# Crystals of two elements: density, density of states near the Fermi level and formation energy

Below are the density, density of states near the Fermi level and formation energy for 17 crystals of two elements. I computed every value with vdW-DF3-opt1 in Quantum ESPRESSO.

```
crystal	density (g/cm³)	DOS within 0.2 eV of the Fermi level (states/eV per atom)	formation energy (eV/atom)
AlCu7 (Fm-3m)	8.40	0.26	-0.0931
Al7Ag (Fm-3m)	3.76	0.31	-0.0042
AlPd7 (Fm-3m)	10.95	1.34	-0.3181
Pt2Si (antifluorite)	14.94	0.59	-0.6741
PtRu (P4/mmm)	17.20	1.37	0.0752
Pd2Si (antifluorite)	8.70	0.59	-0.5983
InPd5 (P-62m)	11.57	0.80	-0.3107
Ta5Mo3 (P4/mmm)	14.83	0.86	-0.1654
TiTe2 (CdI2 type)	6.42	0.48	-0.7250
Ta3In (P4/mmm)	14.73	0.56	0.0495
InAg5 (P-62m)	10.28	0.28	-0.0409
Al7Cu (Fm-3m)	3.39	0.31	-0.0185
TiTe2 (P6_3/mmc)	6.20	0.48	-0.6035
TaPd (R-3m)	14.75	0.83	-0.1555
TaPd (CsCl type)	14.51	1.27	-0.0223
Nb5Mo3 (P4/mmm)	9.36	0.77	-0.1130
AlAg7 (Fm-3m)	9.70	0.23	-0.0429
```

I see a tendency for the density to be higher where the density of states near the Fermi level is higher. Compare AlPd7 and Pt2Si. The density of states near the Fermi level of AlPd7 is higher (1.34 states/eV per atom against 0.59 states/eV per atom), and still its density is lower (10.95 g/cm³ against 14.94 g/cm³). The same kind of break shows up for TiTe2 (P6_3/mmc) and AlAg7. With 0.48 states/eV per atom, TiTe2 (P6_3/mmc) has a higher density of states near the Fermi level than AlAg7 with 0.23 states/eV per atom, but TiTe2 (P6_3/mmc) ends up with the lower density, 6.20 g/cm³ versus 9.70 g/cm³. Of all rows, PtRu shows the highest density, at 17.20 g/cm³. The lowest density belongs to Al7Cu, at 3.39 g/cm³.